Calculated density, formation energy and lattice parameter a for 8 crystals of space group F-43m that contain tellurium are tabulated here. Method: PBE, program: Quantum ESPRESSO 7.5. The mean atomic mass is not a calculated result. It follows from the formula.

| crystal | mean atomic mass (u) | density (g/cm³) | formation energy (eV/atom) | a (Å) |
|---|---|---|---|---|
| Be4TeO7 | 23 | 4.1 | −2.112 | 7.656 |
| Be4TeS7 | 32 | 2.7 | −0.433 | 9.902 |
| InBTeF4 | 47 | 4.8 | −1.984 | 7.715 |
| RbSrLaTeO6 | 54 | 5.5 | −2.122 | 8.639 |
| CsKTeCl6 | 57 | 2.8 | −1.315 | 10.621 |
| Be4TeSe7 | 60 | 4.0 | −0.293 | 10.555 |
| Nb4AlTe8 | 109 | 6.6 | −0.434 | 11.272 |
| ReTeS | 115 | 8.7 | −0.372 | 10.181 |

The lattice parameter a and the mean atomic mass tend to rise together, with some exceptions. The comparison between CsKTeCl6 and ReTeS breaks the pattern. The lattice parameter a is 10.621 Å for CsKTeCl6 and 10.181 Å for ReTeS, but the mean atomic mass of CsKTeCl6, 57 u, is lower than the 115 u found for ReTeS. The lattice parameter a ranges from 7.656 Å for Be4TeO7 to 11.272 Å for Nb4AlTe8. Whether every crystal here can actually be made is not settled by calculations of this kind. Some are known only on paper.